The table lists defect formation energy, outward shift of the neighbours and maximum shift of a host atom for 19 point defects in crystals that contain titanium, calculated with PBEsol in VASP.

| crystal | crystal structure | defect | defect formation energy (eV) | mean outward shift of neighbours (Å) | max. shift of a host atom (Å) |
|---|---|---|---|---|---|
| TiGeO4 | I4_1/a | Ti-on-Ge antisite, cell of 24 atoms | -4.056 | 0.068 | 0.1 |
| HfTiV2O8 | Cmm2 | Ti-on-V antisite (site 1 of 2), cell of 24 atoms | -1.959 | 0.028 | 0.0 |
| HfTiCuSb3 | Pmm2 | Hf-on-Ti antisite, cell of 24 atoms | -0.067 | 0.053 | 0.1 |
| Ti2AlMo | Heusler | Mo-on-Al antisite, cell of 32 atoms | 0.578 | -0.084 | 0.1 |
| ZrTiPd2Si4 | Pm | Si vacancy (site 2 of 4), cell of 31 atoms | 0.965 | -0.071 | 0.5 |
| Ti2AlCu | P4/mmm | Ti-on-Al antisite, cell of 32 atoms | 1.221 | 0.030 | 0.1 |
| TiSb2 | I4/mcm | Sb-on-Ti antisite, cell of 24 atoms | 1.592 | 0.101 | 0.2 |
| Ti2NiPtSi2 | Pmn2_1 | Ni-on-Si antisite (next to 1 Ni, 3 Pt and 5 Ti), cell of 24 atoms | 2.221 | -0.029 | 0.1 |
| TiTaAl6 | P4/mmm | Al vacancy (next to 8 Al and 4 Ta), cell of 31 atoms | 2.385 | -0.034 | 0.1 |
| Ti4Al3Ga | Cmmm | Al vacancy (next to 3 Al, 1 Ga and 8 Ti), cell of 31 atoms | 2.755 | -0.012 | 0.0 |
| Na2TiCuS4 | P-6m2 | Cu-on-S antisite (next to 3 Cu), cell of 32 atoms | 2.980 | 0.434 | 0.6 |
| TiMo3N4 | P-6m2 | Ti vacancy, cell of 31 atoms | 3.659 | 0.075 | 0.2 |
| ZrHfTiN3 | P2/m | Ti vacancy (site 1 of 2), cell of 23 atoms | 3.744 | 0.096 | 0.1 |
| Ti4CN3 | Pm-3m | Ti vacancy (next to 6 N), cell of 31 atoms | 4.206 | 0.056 | 0.1 |
| Ti4Pt4SiGe3 | Amm2 | Ti vacancy (site 1 of 3), cell of 23 atoms | 4.446 | -0.017 | 0.0 |
| ZrTi2N3 | P2/m | Ti vacancy (site 3 of 3), cell of 23 atoms | 4.499 | 0.070 | 0.1 |
| TiNbAlC | P-6m2 | Ti vacancy, cell of 31 atoms | 5.162 | 0.070 | 0.1 |
| HfTi3O8 | Pm | O vacancy (site 5 of 8), cell of 23 atoms | 5.962 | -0.041 | 0.3 |
| Zr2HfTiO8 | Immm | O vacancy (next to 1 Hf and 2 Zr), cell of 35 atoms | 6.808 | 0.002 | 0.1 |

The largest outward shift of the neighbours in the table belongs to the Cu-on-S antisite in Na2TiCuS4 (0.434 Å), the smallest to the Mo-on-Al antisite in Ti2AlMo (-0.084 Å). In this set, outward shift of the neighbours does not follow maximum shift of a host atom in any clear way. For the 3 crystals that contain copper, the mean outward shift of the neighbours comes to 0.172 Å. The other crystals give 0.017 Å. Defects are neutral, and the pure elements serve as the source and sink for exchanged atoms.